Maximum atomic spin moments for a set of crystals that contain indium

Below are maximum atomic spin moments of 13 crystals that contain indium. They come from PBEsol calculations run in CP2K 2026.2. The mean atomic mass is not a result of the calculations. It follows from the formula.

\begin{tabular}{lrrr}
\hline
crystal & structure & mean atomic mass (u) & max. spin moment of an atom (μB) \\
\hline
TiGa2InSb4 & Pmm2 & 98.65 & 1.09 \\
MnInBr3 & R3m & 81.89 & 4.84 \\
Cr2InCuSe6 & R3 & 75.62 & 3.01 \\
InCo2Cu & Cm & 74.06 & 1.64 \\
MnInCl3 & R3m & 55.22 & 4.84 \\
Li4In2CoAg & R3m & 53.03 & 0.00 \\
In2NiF4 & I4/mmm & 52.05 & 1.75 \\
In2CuO4 & spinel & 51.03 & 0.60 \\
MnInF3 & R3m & 45.35 & 4.94 \\
InNi2SbO6 & R3 & 45.00 & 1.56 \\
Cs2TiInH6 & Fm-3m & 43.46 & 1.09 \\
VInO3 & Pnma & 42.75 & 2.03 \\
MnInH3 & R3m & 34.56 & 1.51 \\
\hline
\end{tabular}

MnInF3 has the largest maximum atomic spin moment in the table, at 4.94 μB. Li4In2CoAg has the smallest, at 0.00 μB. No clear pattern links the mean atomic mass to the maximum atomic spin moment in this set. Averaged over the 4 crystals that contain manganese, the maximum atomic spin moment is 4.03 μB. The remaining crystals give 1.42 μB. The mean atomic mass hardly separates MnInF3 (45.35 u) from InNi2SbO6 (45.00 u). The maximum atomic spin moment does, at 4.94 μB and 1.56 μB.